Calculated formation energy and band gap on the k-point mesh of crystals that contain fluorine

Using VASP, I obtained the formation energy and band gap on the k-point mesh of 11 crystals that contain fluorine at the PBE+U level. These calculated values are listed in the table. Zero stands for any gap under 0.1 eV.

```
crystal,structure,formation energy (eV/atom),gap on the k-point mesh (eV)
BaLu2MnF10,I4/mmm,-4.12,5.5
Cs2VF5,Cmcm,-3.13,2.5
RbVZnF6,Imma,-3.03,2.3
CaLiCoF6,Cc,-3.14,2.2
RbKV2F10,Pmc2_1,-3.16,2.2
LiVHgF6,P-31c,-2.73,1.5
CrMoO3F2,P2_1/m,-2.38,1.4
Li3Mn3O4F4,C2/m,-2.56,0.9
K2VCoF8,Cmme,-2.92,0.7
KCoPtF5,Imma,-2.18,0.3
CrCu2F5,C2/c,-2.06,0.0
```

As a rule, though not without exception, a crystal with a larger band gap on the k-point mesh has a lower formation energy here. This does not hold for Cs2VF5 and RbKV2F10. Although Cs2VF5 has the larger band gap on the k-point mesh (2.5 eV against 2.2 eV), its formation energy (-3.13 eV/atom) is higher than that of RbKV2F10 (-3.16 eV/atom).

I also find the opposite behaviour for CrMoO3F2 and K2VCoF8, where the larger band gap on the k-point mesh belongs to CrMoO3F2 (1.4 eV, compared with 0.7 eV for K2VCoF8) but the formation energy of CrMoO3F2, -2.38 eV/atom, is higher than the -2.92 eV/atom obtained for K2VCoF8. At 5.5 eV, the band gap on the k-point mesh of BaLu2MnF10 is the largest in the table. The smallest band gap on the k-point mesh, 0.0 eV, belongs to CrCu2F5.